Crystals of space group R3: lattice parameter a and density

The table lists the lattice parameter a and density of 17 crystals of space group R3, as calculated with AM05 in SIESTA 5.4.2.

| crystal | a (Å) | density (g/cm³) |
|---|---|---|
| Ti2FeRuO6 | 4.956 | 5.7 |
| AlGa3O6 | 4.978 | 5.8 |
| Li2TiMoO6 | 5.076 | 4.0 |
| Mg2HfGeO6 | 5.186 | 6.2 |
| Mg2GeSnO6 | 5.190 | 5.2 |
| Zn2GeSnO6 | 5.195 | 6.5 |
| YScAl2O6 | 5.207 | 4.4 |
| Li2HfMoO6 | 5.240 | 5.6 |
| Li2ZrMoO6 | 5.262 | 4.3 |
| NaLiTa2O6 | 5.364 | 7.1 |
| NaLiNb2O6 | 5.366 | 4.5 |
| AlIn3O6 | 5.378 | 6.6 |
| MgTiBi2O6 | 5.604 | 7.7 |
| Y3ScO6 | 5.662 | 5.0 |
| MgSnBi2O6 | 5.738 | 8.0 |
| La3ScO6 | 6.000 | 6.0 |
| Li2TaNbS6 | 6.177 | 4.1 |

The highest density in the table is found for MgSnBi2O6 (8.0 g/cm³), the lowest for Li2TiMoO6 (4.0 g/cm³). Within this set, the lattice parameter a gives no clear indication of the density. Nearly equal lattice parameter a (5.364 Å for NaLiTa2O6, 5.366 Å for NaLiNb2O6) does not imply similar density here, as the values of 7.1 g/cm³ and 4.5 g/cm³ show. The 4 crystals that contain magnesium have a mean density of 6.8 g/cm³, against 5.4 g/cm³ for the remaining ones. A steady rise of the density is found along the series Li2TiMoO6 4.0 g/cm³, Li2ZrMoO6 4.3 g/cm³, Li2HfMoO6 5.6 g/cm³, where only one element changes down a group.